The table below lists density, volume per atom and band gap for 11 crystals that contain fluorine, calculated with WC in GPAW 26.7.0. Unlike the other columns, mean atomic mass follows from the formula alone.

| crystal | structure | density (g/cm³) | volume per atom (Å³) | band gap (eV) | mean atomic mass (u) |
|---|---|---|---|---|---|
| InF | CsCl type | 6.437 | 17.3 | 0.000 | 67 |
| PbF3 | Fm-3m | 4.916 | 22.3 | 1.757 | 66 |
| AgF | CsCl type | 8.182 | 12.9 | 0.000 | 63 |
| Rb2KBiF6 | Fm-3m | 4.124 | 21.5 | 4.742 | 53 |
| Cs2NaYF6 | Fm-3m | 4.467 | 18.3 | 7.138 | 49 |
| SnF3 | Fm-3m | 3.603 | 20.2 | 2.665 | 44 |
| BaLiF3 | cubic perovskite | 5.302 | 12.6 | 6.558 | 40 |
| AgHF2 | R-3m | 4.378 | 13.9 | 1.482 | 37 |
| Rb2SiF6 | Fm-3m | 3.438 | 16.8 | 7.308 | 35 |
| GeF3 | Fm-3m | 3.334 | 16.1 | 3.301 | 32 |
| SiF3 | Fm-3m | 2.422 | 14.6 | 3.992 | 21 |

At the top of the density range is AgF with 8.182 g/cm³. At the bottom is SiF3 with 2.422 g/cm³. In most pairs of crystals, the one with the higher density also has the higher mean atomic mass.

The tendency does not hold for BaLiF3 and Rb2KBiF6. With density values of 5.302 g/cm³ and 4.124 g/cm³, the mean atomic mass of BaLiF3 is lower: 40 u against 53 u. The lower density of Rb2KBiF6 comes from looser packing, not from lighter atoms. Its volume per atom is 21.5 Å³, compared with 12.6 Å³ for BaLiF3, while its atoms are the heavier ones. The same deviation appears for AgHF2 and SnF3. With 4.378 g/cm³ against 3.603 g/cm³, the density of AgHF2 is higher. Its mean atomic mass, 37 u, is nevertheless lower than that of SnF3, 44 u. SnF3 is less dense than AgHF2 despite its heavier atoms. Each atom of SnF3 occupies 20.2 Å³, compared with 13.9 Å³ for AgHF2, and that accounts for the difference. Density increases steadily down the group: SiF3 2.422 g/cm³, GeF3 3.334 g/cm³, SnF3 3.603 g/cm³, PbF3 4.916 g/cm³. WC usually gives band gaps that are smaller than those measured.